## Crystals of space group R-3m that contain phosphorus: density, formation energy and lattice parameter a

Below are the density, formation energy and lattice parameter a of 11 crystals of space group R-3m that contain phosphorus. The calculations used LDA as implemented in SIESTA.

```
crystal     density (g/cm³)  formation energy (eV/atom)  a (Å)
Ta2Nb3P5                8.5                     -0.6529  3.533
AlInP2                  4.7                     -0.1956  3.707
Pb4P2Te2S5              6.9                     -0.4465  3.980
KCd4P3                  5.4                     -0.1840  4.272
CsCd4P3                 5.8                     -0.1953  4.286
CaP2C                   1.9                      0.0713  4.522
Ba2PCl                  4.3                     -1.9015  4.559
Ca3P2O8                 3.7                     -3.3024  5.140
Sr3P2O8                 4.8                     -3.3380  5.282
Pb3P2O8                 8.1                     -2.1678  5.369
Ba3P2O8                 5.6                     -3.3136  5.491
```

There is a tendency for the lattice parameter a to be smaller when the formation energy is higher. The tendency does not hold for CaP2C and Ta2Nb3P5. Although CaP2C has a higher formation energy (0.0713 eV/atom against -0.6529 eV/atom), its lattice parameter a of 4.522 Å is larger than the 3.533 Å of Ta2Nb3P5. Replacing one element down its group does not move the formation energy consistently: Ca3P2O8 -3.3024 eV/atom, Sr3P2O8 -3.3380 eV/atom, Ba3P2O8 -3.3136 eV/atom.